**Minimum direct gap, lattice parameter a and formation energy of crystals of space group P3m1**

Tabulated are calculated minimum direct gap, lattice parameter a and formation energy (optB88-vdW, CP2K) for 13 crystals of space group P3m1. Unlike the other columns, the mean atomic mass is fixed by the formula alone.

\begin{tabular}{lrrrr}
\hline
crystal & minimum direct gap (eV) & a (Å) & mean atomic mass (u) & formation energy (eV/atom) \\
\hline
Zn3HgTe4 & 0.2 & 4.461 & 113.4 & -0.351 \\
Hf2TiSe3S3 & 0.3 & 3.634 & 82.0 & -1.563 \\
Ge2BiAsTe5 & 0.3 & 4.320 & 118.6 & -0.123 \\
GeBi2Sb2Te7 & 0.4 & 4.427 & 135.6 & -0.179 \\
W2Te3S & 0.4 & 3.490 & 130.4 & -0.179 \\
Sn3Se5S & 0.5 & 3.912 & 87.0 & -0.319 \\
Sn5Se7S3 & 0.5 & 3.889 & 82.8 & -0.339 \\
Mo2TeSe3 & 0.9 & 3.414 & 92.7 & -0.508 \\
WMoTe2Se2 & 1.0 & 3.481 & 115.5 & -0.302 \\
Zn3PbTe4 & 1.1 & 4.426 & 114.2 & -0.382 \\
ZrSnSe2S2 & 1.3 & 3.789 & 72.0 & -0.990 \\
WMoSe2S2 & 1.3 & 3.266 & 83.6 & -0.840 \\
WMoSeS3 & 1.5 & 3.227 & 75.8 & -0.973 \\
\hline
\end{tabular}

Crystals with a higher formation energy mostly have a higher mean atomic mass as well. The trend does not hold for Sn3Se5S and Zn3PbTe4: with a higher formation energy (-0.319 eV/atom against -0.382 eV/atom), Sn3Se5S has a lower mean atomic mass (87.0 u against 114.2 u). The formation energy is highest for Ge2BiAsTe5, at -0.123 eV/atom, and lowest for Hf2TiSe3S3, at -1.563 eV/atom. The 7 crystals that contain tellurium have a mean formation energy of -0.289 eV/atom, against -0.837 eV/atom for the rest.